## Crystals that contain arsenic: formation energy, mean nearest-neighbour distance, density and density of states near the Fermi level

The table lists the formation energy, mean nearest-neighbour distance, density and density of states near the Fermi level of 8 crystals that contain arsenic, calculated with r2SCAN in the unnamed code.

```
crystal                formation energy (eV/atom)  mean nearest-neighbour distance (Å)  density (g/cm³)  DOS within 0.2 eV of the Fermi level (states/eV per atom)
Li5TiAs2N (P4/mmm)                        -0.8166                               2.2046             3.32                                                      0.105
NaFeAs (P4/nmm)                           -0.1789                               2.5329             4.95                                                      0.461
In5Sb4As (R3m)                            -0.2576                               2.7776             5.57                                                      0.035
NaCd4As3 (R-3m)                           -0.3156                               2.7419             5.89                                                      0.023
NiSiAs (half-Heusler)                     -0.0691                               2.4444             5.97                                                      0.526
Ba2InAsO6 (P4/mmm)                        -2.1697                               2.1213             6.80                                                      0.022
InAs (rock salt)                          -0.1586                               2.8412             6.87                                                      0.538
Nb2AsC (P6_3/mmc)                         -0.7875                               2.3422             7.88                                                      0.326
```

Crystals with a larger mean nearest-neighbour distance mostly have a higher formation energy as well. The tendency does not hold for In5Sb4As and NiSiAs. With a mean nearest-neighbour distance of 2.7776 Å against 2.4444 Å, In5Sb4As still has a formation energy of -0.2576 eV/atom, which is lower than the -0.0691 eV/atom of NiSiAs. InAs has the largest mean nearest-neighbour distance, at 2.8412 Å. Ba2InAsO6 has the smallest, at 2.1213 Å.